**Electron affinity and band gap of films that contain antimony**

This table lists the electron affinity and band gap of 9 films that contain antimony, calculated with PBE in PySCF 2.15.1. Before the present calculations, each structure was relaxed with PBEsol.

\begin{tabular}{lrrrr}
\hline
crystal & crystal structure & film & electron affinity (eV) & band gap (eV) \\
\hline
BiSb(11-20) & R3m & 6.7 Å & 4.33 & 0.174 \\
AlIn2Sb2P(010) & Imm2 & 4.4 Å & 3.92 & 0.580 \\
IrSbTe(100) & Pca2\_1 & 6.4 Å & 4.42 & 0.452 \\
AlIn2Sb2As(11-20) & P3m1 & 4.4 Å & 3.55 & 1.399 \\
LaSb(110) & rock salt & 4.6 Å & 3.18 & 0.690 \\
GaSb(10-10) & – & 11 Å, Sb at the surface & 3.95 & 0.424 \\
TaGe2Sb(11-20) & R3m & 3.7 Å & 4.29 & 0.500 \\
AlInSbP(11-20) & R3m & 8.4 Å & 3.99 & 0.900 \\
In3SbP2(010) & Imm2 & 12.9 Å & 4.13 & 0.516 \\
\hline
\end{tabular}

Across the table, the electron affinity mostly falls as the band gap rises, though not in every case. The tendency does not hold for TaGe2Sb(11-20) and GaSb(10-10). Although the band gap of TaGe2Sb(11-20) is larger (0.500 eV compared with 0.424 eV), its electron affinity, 4.29 eV, is larger than that of GaSb(10-10), 3.95 eV. The mean band gap is 0.960 eV for the 3 crystals that contain aluminium and 0.459 eV for the rest of the table.